Listed here are 7 crystals that contain hafnium with their density and density of states near the Fermi level. I obtained every value from r2SCAN calculations run in VASP 6.6.1.

| crystal | structure | density (g/cm³) | DOS within 0.2 eV of the Fermi level (states/eV per atom) |
|---|---|---|---|
| ZrHfTiS6 | P3m1 | 5.1 | 0.3 |
| ZrHfSiGe | Pm | 8.6 | 0.3 |
| Zr2HfN3 | Immm | 9.4 | 0.3 |
| HfGe2 | Cmcm | 10.1 | 0.3 |
| Hf3Nb2N5 | R-3m | 11.8 | 0.3 |
| HfPd | CsCl type | 13.1 | 0.8 |
| HfAu2 | I4/mmm | 17.3 | 0.5 |

I see a general tendency for density of states near the Fermi level and density to increase together. HfPd goes against this. Its density of states near the Fermi level is higher than that of HfAu2 (0.8 states/eV per atom against 0.5 states/eV per atom), yet its density is lower (13.1 g/cm³ against 17.3 g/cm³). At the top end of density is HfAu2 with 17.3 g/cm³. At the bottom end is ZrHfTiS6 with 5.1 g/cm³.